### Survey of net spin moment per atom and work function across films that contain oxygen

This table gives the net spin moment per atom and work function of 12 films that contain oxygen. The values are results of calculations with LDA in the unnamed plane-wave code.

```
crystal         crystal structure                     film  net moment per atom (μB)  work function (eV)
MnO2(100)                    Pnma                    9.0 Å                     1.000                6.78
Mn2SO3(100)                     –    9 Å, S at the surface                     0.966                6.01
Mn2SeO3(100)                    –   9 Å, Se at the surface                     0.950                5.40
NaFeO2(11-20)                R-3m                    4.3 Å                     0.719                3.55
MnMoO4(001)                  P2/c                    4.7 Å                     0.658                5.36
CdNiO2(11-20)                P3m1                    4.9 Å                     0.500                4.85
Li2FeNiO4(100)              I-4m2                    5.9 Å                     0.390                4.42
Cd3NiO4(10-10)                  –  12 Å, Ni at the surface                     0.244                5.61
TiAlO3(11-20)                 R3c                    7.4 Å                     0.200                3.96
HfVO4(010)                      –   13 Å, O at the surface                     0.167                5.17
TiVO4(010)                   Cmmm                   12.9 Å                     0.167                5.45
Cd3CuO4(10-10)                  –  12 Å, Cu at the surface                     0.061                5.97
```

Among these crystals, the net spin moment per atom of MnO2(100) is largest, namely 1.000 μB. That of Cd3CuO4(10-10) is smallest, namely 0.061 μB. No clear connection between the work function and the net spin moment per atom can be seen here. Of the crystals listed, 4 contain manganese. Their mean net spin moment per atom is 0.893 μB. The mean for the remainder is 0.306 μB. Compare MnMoO4(001) and TiVO4(010). Their work function is nearly the same, 5.36 eV and 5.45 eV. Their net spin moment per atom, however, differs clearly: 0.658 μB and 0.167 μB.